For 12 crystals of space group R3m that contain selenium, we calculated maximum atomic spin moment and formation energy with PBEsol, using Quantum ESPRESSO. The results are given in the following table. Unlike the other columns, the mean atomic mass is taken from the formula and not from the calculations.

```
crystal	max. spin moment of an atom (μB)	formation energy (eV/atom)	mean atomic mass (u)
CaMnSeS	4.3	-1.21	51.51
MnZnSeS	4.1	-0.41	57.84
KVSe2	1.8	-0.86	62.00
KCrSe2	2.9	-0.79	62.26
KMnSe2	3.7	-0.69	62.99
MnCdSeS	4.2	-0.41	69.59
MnZn4Se5	4.1	-0.57	71.13
MnCdSe2	4.2	-0.39	81.32
MnCd4Se5	4.2	-0.49	89.94
CrCdTeSe	3.5	-0.11	92.74
MnCdTeSe	4.2	-0.24	93.48
CdFeTeSe	3.2	-0.02	93.71
```

Of all entries, KVSe2 shows the smallest maximum atomic spin moment, 1.8 μB, and CaMnSeS the largest, 4.3 μB. In this table, the maximum atomic spin moment and the formation energy show no clear relation to each other. If the table is split into the 8 crystals that contain manganese and the remainder, the mean maximum atomic spin moment is 4.1 μB in the first group and 2.9 μB in the second.